# Longitudinal speed of sound, elastic constant C13 and minimum optical phonon frequency of crystals of space group R-3m

We begin with a table of 14 crystals of space group R-3m and their longitudinal speed of sound, elastic constant C13 and minimum optical phonon frequency. The values come from calculations with MEAM, carried out in LAMMPS.

| crystal | longitudinal speed of sound (km/s) | C13 (GPa) | min. optical phonon at Γ (cm⁻¹) |
|---|---|---|---|
| MnCo3 | 5.36 | 107.3 | 22.91 |
| Cu4Pt | 4.49 | 118.5 | 51.81 |
| Cu3Pt2 | 4.28 | 143.1 | 55.33 |
| CrCo3 | 5.88 | 154.7 | 63.59 |
| Fe4Ni | 5.52 | 116.8 | 65.66 |
| NiCu4 | 5.05 | 89.0 | 68.52 |
| Ni4Pd | 5.54 | 111.9 | 76.47 |
| Fe2CoNi2 | 5.82 | 129.0 | 79.08 |
| FePd | 4.86 | 114.7 | 90.83 |
| Li | 6.18 | 6.4 | 104.32 |
| CoNi3 | 6.07 | 127.5 | 111.13 |
| CoCu | 5.72 | 147.2 | 124.85 |
| CuAg | 4.46 | 111.2 | 129.35 |
| MgAl | 6.17 | 36.0 | 160.25 |

The minimum optical phonon frequency and the elastic constant C13 seem to vary independently of each other in this table. On average, the elastic constant C13 is 133.1 GPa for the 5 crystals that contain cobalt and 94.2 GPa for the rest.